What we had here were 6 point defects in crystals that contain tellurium, and for each of them we calculated the gap between filled and empty levels and maximum atomic spin moment with r2SCANh, using VASP. All the crystal structures had been relaxed beforehand with PBEsol, and those were the structures the calculations used.

| crystal | crystal structure | defect | gap between filled and empty levels (eV) | max. spin moment of an atom (μB) |
|---|---|---|---|---|
| V2NiTe2O10 | P-1 | O vacancy (next to 1 Ni and 2 Te), cell of 29 atoms | 1.38 | 1.69 |
| ScAlTeC | R3m | Sc vacancy, cell of 27 atoms | 1.35 | 0.33 |
| MgCdTe2 | P3m1 | Mg vacancy, cell of 35 atoms | 0.24 | 0.18 |
| MgHgTeSe | P3m1 | O interstitial, cell of 37 atoms | 0.77 | 0.00 |
| MgZnTe2 | P3m1 | 11.1% In, −0.8% biaxial strain in the (0001) plane | 0.06 | 0.23 |
| Y2TeO6 | R-3 | Y vacancy, cell of 35 atoms | 1.63 | 0.59 |

When we lined up maximum atomic spin moment against gap between filled and empty levels, the crystals with a larger maximum atomic spin moment mostly had a larger gap between filled and empty levels too, though not in every case. Take MgZnTe2 with 11.1% In and the O interstitial in MgHgTeSe. MgZnTe2 with 11.1% In had a larger maximum atomic spin moment (0.23 μB vs. 0.00 μB) but a smaller gap between filled and empty levels (0.06 eV vs. 0.77 eV), which went against the trend. We grouped together the 3 crystals that contain magnesium. Their maximum atomic spin moment averaged 0.14 μB, while the other crystals averaged 0.87 μB. Of all the crystals, the O vacancy in V2NiTe2O10 had the largest maximum atomic spin moment, 1.69 μB, and the O interstitial in MgHgTeSe had the smallest maximum atomic spin moment, 0.00 μB.